**Calculated density and mean nearest-neighbour distance of crystals that contain nickel**

We consider here 17 crystals that contain nickel, whose density and mean nearest-neighbour distance were computed with r2SCAN in VASP 6.6.1 and are listed in the table that follows. The mean atomic mass requires no calculation, being determined by the composition.

| crystal | structure | mean atomic mass (u) | density (g/cm³) | mean nearest-neighbour distance (Å) |
|---|---|---|---|---|
| Mg2Co3Ni3C2 | P-4m2 | 43 | 6.7 | 2.030 |
| Co2NiPtSi8 | C2/m | 50 | 6.2 | 2.301 |
| Ni7Si2Ge2 | P3m1 | 56 | 7.9 | 2.311 |
| VNiSi | half-Heusler | 46 | 5.7 | 2.359 |
| Hf2CoNi3Si4 | C222 | 70 | 8.8 | 2.364 |
| Ti3NiS6 | R-3 | 39 | 3.9 | 2.388 |
| NiPdGe | Amm2 | 79 | 9.7 | 2.392 |
| Ti4Ni4Si3Ge | Pm | 49 | 6.1 | 2.395 |
| Al9Co4Ni2 | R3 | 40 | 4.9 | 2.407 |
| Ni2SeS | P-6m2 | 57 | 6.7 | 2.412 |
| Al7Ni5Pt2 | P2/m | 62 | 8.3 | 2.495 |
| Ni3Ge | Cu3Au type | 62 | 9.3 | 2.501 |
| FeNi | P4/mmm | 57 | 8.5 | 2.507 |
| Al3NiPtRh | P4mm | 73 | 9.2 | 2.544 |
| TiInNi2 | Heusler | 70 | 8.3 | 2.629 |
| NiCuPdSn | F-43m | 87 | 10.1 | 2.650 |
| NiAg11Sn3Sb | Pm | 108 | 9.7 | 2.855 |

There is a general tendency for the mean atomic mass to be higher in those crystals whose mean nearest-neighbour distance is larger. Compare FeNi with NiPdGe: the mean nearest-neighbour distance is larger for FeNi (2.507 Å, against 2.392 Å), whereas the mean atomic mass is lower (57 u, against 79 u).